**Longitudinal speed of sound, elastic constant C12 and shear modulus of crystals that contain ruthenium**

For 8 crystals that contain ruthenium, the longitudinal speed of sound, elastic constant C12 and shear modulus given here were computed with PBEsol, using Quantum ESPRESSO.

| crystal | structure | longitudinal speed of sound (km/s) | C12 (GPa) | shear modulus (GPa) |
|---|---|---|---|---|
| TiRu6Mo | P4/mmm | 6.6 | 226.4 | 145.05 |
| Al2Ru3Mo3 | R32 | 6.3 | 180.8 | 94.49 |
| Ti2CuRu | P4/mmm | 6.0 | 147.5 | 68.19 |
| TaRuBi | half-Heusler | 4.3 | 129.1 | 57.73 |
| HfRuTe | half-Heusler | 4.7 | 113.3 | 65.34 |
| Ru3W | Cu3Au type | 6.4 | 259.1 | 188.81 |
| Al2Ru | antifluorite | 6.0 | 105.6 | 42.82 |
| Al3NiIrRu | P4mm | 6.3 | 147.0 | 119.77 |

The highest shear modulus in the set belongs to Ru3W (188.81 GPa), and the lowest belongs to Al2Ru (42.82 GPa). The elastic constant C12 and the shear modulus move largely in step, and a higher shear modulus is found mostly among the crystals whose elastic constant C12 is higher. Compare Al2Ru3Mo3 with Al3NiIrRu. The former has the higher elastic constant C12, 180.8 GPa against 147.0 GPa, but its shear modulus is lower, 94.49 GPa against 119.77 GPa.